Below are the volume per atom, density and degree of spin polarisation near the Fermi level of 15 crystals that contain manganese. The calculations used PBEsol as implemented in VASP 6.6.1.

| crystal | structure | volume per atom (Å³) | density (g/cm³) | degree of spin polarisation (%) |
|---|---|---|---|---|
| MnCuF4 | Cmmm | 11.822 | 4.553 | 100 |
| BaSrMn2O6 | P4/mmm | 11.369 | 6.293 | 100 |
| Ca2TiMnO6 | P4/mmm | 10.783 | 4.296 | 99 |
| MnAl | CsCl type | 12.374 | 5.497 | 85 |
| MnHg | CsCl type | 17.222 | 12.319 | 69 |
| Mn3TeO6 | R3 | 11.359 | 5.678 | 67 |
| MnCoNi6 | P4/mmm | 10.646 | 9.087 | 64 |
| MnPd | R-3m | 14.373 | 9.321 | 52 |
| MnAu | CsCl type | 15.438 | 13.548 | 50 |
| Mn2FePd | P4/mmm | 12.523 | 9.021 | 48 |
| MnFeNi6 | P4/mmm | 10.720 | 8.964 | 41 |
| MnCo | P4/mmm | 10.096 | 9.364 | 33 |
| Y2MnIrPb2 | P-4m2 | 22.791 | 10.192 | 30 |
| MnFePt2 | P4/mmm | 13.585 | 15.308 | 13 |
| MnFePt6 | P4/mmm | 14.437 | 18.422 | 6 |

Compared pair by pair, the crystal whose density is higher usually has the lower degree of spin polarisation near the Fermi level. The tendency does not hold for MnHg and MnFeNi6. Although MnHg has a higher density (12.319 g/cm³ against 8.964 g/cm³), its degree of spin polarisation near the Fermi level of 69 % is higher than the 41 % of MnFeNi6. Likewise, the degree of spin polarisation near the Fermi level of MnAu is higher than that of MnCo (50 % against 33 %), even though MnAu has the higher density, 13.548 g/cm³ against 9.364 g/cm³. For the 4 entries that contain iron, the mean degree of spin polarisation near the Fermi level comes to 27 %. The other entries average 68 %.